# Calculated maximum zone-centre phonon frequency without LO shift and formation energy for crystals of three elements

This brief covers 9 crystals of three elements. Their maximum zone-centre phonon frequency without LO shift and formation energy were calculated with PET-OMat-S, run in UPET 0.3.1. Unlike the other columns, the mean atomic mass comes from the formula alone.

```
crystal   structure  max. phonon at Γ, no LO shift (cm⁻¹)  mean atomic mass (u)  formation energy (eV/atom)
MgVN2      P6_3/mmc                                 737.4                  25.8                     −0.9966
Si5SnC6        P31m                                 847.5                  27.6                     −0.0562
Al5FeCu4     P4/mmm                                 401.2                  44.5                     −0.2380
TaAl10Re       P312                                 381.7                  53.1                     −0.1928
SrAl2Ga2       C2/m                                 367.4                  56.2                     −0.3282
WMo3N4         P2/m                                 599.5                  66.0                     −0.4369
Li2CuI3       P-3m1                                 295.4                  76.4                     −0.8550
CeGa2Co2     I4/mmm                                 276.6                  79.5                     −0.3759
GaAu6Si2      P-62m                                 188.2                 145.3                      0.0656
```

Si5SnC6 has the highest maximum zone-centre phonon frequency without LO shift (847.5 cm⁻¹), while GaAu6Si2 has the lowest maximum zone-centre phonon frequency without LO shift (188.2 cm⁻¹). On the whole, the maximum zone-centre phonon frequency without LO shift falls as the mean atomic mass rises.

WMo3N4 and TaAl10Re run against this: WMo3N4 has the higher mean atomic mass (66.0 u against 53.1 u), yet its maximum zone-centre phonon frequency without LO shift is higher, 599.5 cm⁻¹ against 381.7 cm⁻¹. Averaged over the 3 crystals that contain gallium, the maximum zone-centre phonon frequency without LO shift is 277.4 cm⁻¹. The remaining crystals average 543.8 cm⁻¹.